Below are 10 sheets that contain selenium. For each, the ionisation energy, minimum direct gap and electron affinity are given. The values come from HSEsol calculations in VASP 6.6.1. The crystal structures were relaxed beforehand with a different method, PBE+D3(BJ).

\begin{tabular}{lrrrr}
\hline
crystal & form & ionisation energy (eV) & minimum direct gap (eV) & electron affinity (eV) \\
\hline
Sb2TeSe2 & 3 layers & 5.339 & 0.57 & 4.773 \\
MoSe2 & 4 layers & 5.407 & 2.05 & 4.078 \\
As2Se3 & 2 layers & 5.644 & 2.00 & 3.868 \\
Ga4TeSe3 & 2 layers & 5.910 & 1.99 & 4.011 \\
ZrHfSe4 & 2 layers & 5.998 & 0.92 & 5.098 \\
ZrSe2 & 2 layers & 6.020 & 1.77 & 5.141 \\
InSe & parallel, Se over Se & 6.265 & 1.95 & 4.365 \\
BiSbSe2I2 & 2 layers & 6.316 & 2.00 & 4.314 \\
GeSn3Se8 & single layer & 6.426 & 1.11 & 5.420 \\
HfSe2 & turned 180°, Se over a hollow & 6.676 & 1.61 & 5.520 \\
\hline
\end{tabular}

In most cases a larger minimum direct gap goes with a smaller electron affinity. This is a tendency, not a law. Not every pair fits. For HfSe2 the minimum direct gap is 1.61 eV and the electron affinity is 5.520 eV. For Sb2TeSe2 they are 0.57 eV and 4.773 eV. The electron affinity of HfSe2 is larger, although its minimum direct gap is larger.